# The work function and density of states near the Fermi level of films with (110) faces

The table below lists the work function and density of states near the Fermi level of 14 films with (110) faces. All values were calculated with WC using Quantum ESPRESSO. Relaxation of the crystal structures had been carried out with PBEsol before the present calculations were made.

```
crystal        crystal structure                     film  work function (eV)  DOS within 0.2 eV of the Fermi level (states/eV per atom)
NiPt(110)                 P4/mmm                    9.5 Å                5.43                                                        1.5
Ta(110)                      bcc                    4.6 Å                4.69                                                        1.5
V2N(110)                I4_1/amd                    5.6 Å                3.65                                                        1.0
MnNi2Sb(110)             Heusler                    8.4 Å                4.47                                                        0.7
HfRu(110)              CsCl type                   11.3 Å                4.46                                                        0.6
SnPb(110)                   Pmma                   11.8 Å                3.87                                                        0.6
MoSiGe(110)                 I4mm                   11.5 Å                4.27                                                        0.5
Ti2NbN3(110)              I4/mmm                    8.6 Å                2.96                                                        0.5
SnAs(110)                      –  12 Å, Sn at the surface                4.52                                                        0.4
ZrTiN2(110)               P4/mmm                   11.0 Å                2.47                                                        0.4
CoRuSi2(110)              P4/mmm                    8.1 Å                4.77                                                        0.4
NbC(110)               rock salt                   11.0 Å                3.94                                                        0.4
TiNbC2(110)               P4/mmm                    6.6 Å                3.75                                                        0.3
NiPtSiGe(110)               Pmm2                    9.5 Å                4.87                                                        0.2
```

When the entries are compared, no systematic connection is found between the work function and the density of states near the Fermi level. The mean work function is 3.03 eV among the 3 crystals that contain nitrogen and 4.46 eV among the remaining ones.